# Crystals of three elements: elastic constant C13, elastic constant C12, volume per atom and elastic constant C33

For 9 crystals of three elements, the elastic constant C13, elastic constant C12, volume per atom and elastic constant C33 were calculated with MACE-MPA-0 using MACE 0.3.16, and the results are given below.

\begin{tabular}{lrrrrr}
\hline
crystal & structure & C13 (GPa) & C12 (GPa) & volume per atom (Å³) & C33 (GPa) \\
\hline
VW4C5 & P-6m2 & 278.91 & 290.4 & 10.075 & 899.6 \\
TaAlO4 & I4\_1/amd & 144.78 & 115.9 & 10.964 & 390.2 \\
ZrTi4N5 & I4/m & 120.31 & 146.7 & 10.185 & 501.2 \\
Ti2CoMo & P4/mmm & 119.35 & 124.5 & 14.472 & 240.9 \\
Hf6CO & P312 & 93.91 & 107.7 & 17.713 & 254.2 \\
Zn3SnO4 & P3m1 & 49.90 & 74.8 & 13.822 & 152.2 \\
MgSiAs2 & R-3m & 47.63 & 48.3 & 18.785 & 118.0 \\
Mg3Te2Se & P3m1 & 26.92 & 31.2 & 31.791 & 70.0 \\
NaAu3O2 & P-3m1 & 5.02 & 19.2 & 22.525 & 17.6 \\
\hline
\end{tabular}

At the upper end of the range of volume per atom lies Mg3Te2Se with 31.791 Å³. At the lower end lies VW4C5 with 10.075 Å³. In general, a larger volume per atom goes with a lower elastic constant C33 in this table, although the relation does not hold for every pair.

One deviation is found for Hf6CO and Zn3SnO4. The volume per atom is 17.713 Å³ for Hf6CO and 13.822 Å³ for Zn3SnO4, while the elastic constant C33 is 254.2 GPa and 152.2 GPa, so the elastic constant C33 of Hf6CO is higher despite its larger volume per atom. Although the volume per atom is almost equal for VW4C5 and ZrTi4N5, at 10.075 Å³ and 10.185 Å³, the elastic constant C33 differs markedly: 899.6 GPa for VW4C5 against 501.2 GPa for ZrTi4N5.